Density and lattice parameter a of crystals of the Cu3Au type that contain titanium

The table lists the density and lattice parameter a of 11 crystals of the Cu3Au type that contain titanium. We calculate all values with PBE in VASP 6.6.1.

```
crystal,density (g/cm³),a (Å)
TiTa3,13.4,4.188
Ti3W,8.1,4.067
TiNb3,7.4,4.180
TiBr3,5.0,4.567
Ti3Al,4.3,4.051
Ti3H,4.2,3.857
NaTi3,3.7,4.221
KTi3,3.6,4.403
TiAl3,3.4,3.981
Na3Ti,1.7,4.839
Li3Ti,1.6,4.134
```

In this table, the lattice parameter a and the density show no clear relation.

Because PBE usually overestimates volumes slightly, the densities here are likely slightly too low.